The table below gives the change in volume per atom, distance to the site's neighbours and maximum gap near the Fermi level of 10 point defects in crystals that contain scandium. All values were calculated with PBEsol in Quantum ESPRESSO.

```
crystal     crystal structure                                              defect  change in volume (%)  mean distance to neighbours (Å)  max. gap near the Fermi level (eV)
ScIn5N6                    R3                           S-doped, cell of 24 atoms                   4.7                            2.532                                0.46
Sc2InN3                  Immm                          Pb-doped, cell of 30 atoms                   2.8                            2.397                                1.03
ScN                  P6_3/mmc                          Pb-doped, cell of 32 atoms                   2.1                            2.324                                0.23
Sc4Ga2InN7               I4mm                                             7.14% O                   0.4                            2.300                                0.49
Sc3In2N5                 C2/m                                             6.67% C                   0.8                            2.271                                1.18
ScAl3N4                  P3m1                          Pb-doped, cell of 32 atoms                   4.0                            2.253                                1.69
Y2Sc5InN8                Cmmm                                            16.7% Zr                  -1.1                            2.217                                0.41
YScAl2N4                   C2                          Mg-doped, cell of 32 atoms                  -0.7                            2.214                                1.17
NaScO2                   R-3m  14.3% Hf, +4.5% biaxial strain in the (0001) plane                   0.4                            2.136                                4.12
LaSc3B4O12                R32                                              25% Ge                   4.4                            1.765                                2.33
```

The largest maximum gap near the Fermi level in the table belongs to NaScO2 with 14.3% Hf, at 4.12 eV. The smallest belongs to Pb-doped ScN, at 0.23 eV. On the whole, a larger maximum gap near the Fermi level goes together with a smaller distance to the site's neighbours in this table. One exception is Pb-doped Sc2InN3. Its maximum gap near the Fermi level is larger than that of Y2Sc5InN8 with 16.7% Zr (1.03 eV against 0.41 eV), and still its distance to the site's neighbours, at 2.397 Å, is larger than that of Y2Sc5InN8 with 16.7% Zr, at 2.217 Å. We also find the tendency broken for S-doped ScIn5N6 relative to Pb-doped ScN. Even though the maximum gap near the Fermi level of S-doped ScIn5N6 is larger (0.46 eV, against 0.23 eV for Pb-doped ScN), the computed distance to the site's neighbours of S-doped ScIn5N6, 2.532 Å, is larger than the 2.324 Å obtained for Pb-doped ScN. The 5 crystals that contain indium have a mean maximum gap near the Fermi level of 0.71 eV. For the others, the mean is 1.91 eV.